This table contains calculated outward shift of the neighbours and maximum shift of a host atom for 18 point defects in crystals that contain tin. Method: SevenNet-l3i5+D3(BJ). Code: SevenNet.

| crystal | crystal structure | defect | mean outward shift of neighbours (Å) | max. shift of a host atom (Å) |
|---|---|---|---|---|
| MgSn2Br6 | P-31m | Mg-on-Sn antisite, cell of 27 atoms | -0.251 | 0.25 |
| SiSn3O8 | Cmmm | O vacancy (next to 3 Sn), cell of 23 atoms | -0.156 | 0.28 |
| HfSnO4 | Cmmm | O vacancy (next to 2 Hf and 1 Sn), cell of 23 atoms | -0.108 | 0.69 |
| SiGe4SnN8 | P1 | Si-on-Ge antisite (site 3 of 4), cell of 28 atoms | -0.094 | 0.10 |
| Cu2ZnSnS4 | I-4 | Cu-on-Zn antisite, cell of 32 atoms | -0.058 | 0.06 |
| Si4SnC5 | I-4 | C vacancy (next to 3 Si and 1 Sn), cell of 29 atoms | -0.048 | 0.44 |
| TiSnSeS3 | P3m1 | S vacancy (site 2 of 6), cell of 35 atoms | -0.040 | 0.81 |
| Sn4SeS7 | Cm | S vacancy (site 3 of 7), cell of 23 atoms | -0.028 | 0.62 |
| SnS2 | P6_3mc | S vacancy (site 2 of 2), cell of 23 atoms | -0.026 | 0.58 |
| GeSn3O8 | P2/m | O vacancy (site 1 of 4), cell of 23 atoms | -0.021 | 0.11 |
| Sn2SeS3 | P3m1 | S vacancy (site 1 of 3), cell of 23 atoms | -0.013 | 0.66 |
| ScSnSbTe4 | – | Sn-on-Sb antisite, sheet, cell of 28 atoms | 0.016 | 0.06 |
| Cd2SnO4 | Pbam | Sn-on-Cd antisite, cell of 28 atoms | 0.054 | 0.08 |
| SiSnSe2S2 | Pm | S vacancy (next to 1 Si and 2 Sn), cell of 23 atoms | 0.065 | 0.84 |
| SnPbO2 | P4/nmm | Pb-on-Sn antisite, cell of 32 atoms | 0.114 | 0.12 |
| ZrSnS4 | P-3m1 | S vacancy (next to 3 Zr), cell of 23 atoms | 0.125 | 0.15 |
| Zn3CdSn2O8 | Imm2 | Cd-on-Sn antisite, cell of 28 atoms | 0.160 | 0.24 |
| Si3Sn3N8 | C2 | N vacancy (site 3 of 4), cell of 27 atoms | 0.228 | 0.43 |

No trend linking outward shift of the neighbours to maximum shift of a host atom is evident in the data. No crystal in the table exceeds the N vacancy in Si3Sn3N8 in outward shift of the neighbours (0.228 Å), and none falls below the Mg-on-Sn antisite in MgSn2Br6 (-0.251 Å).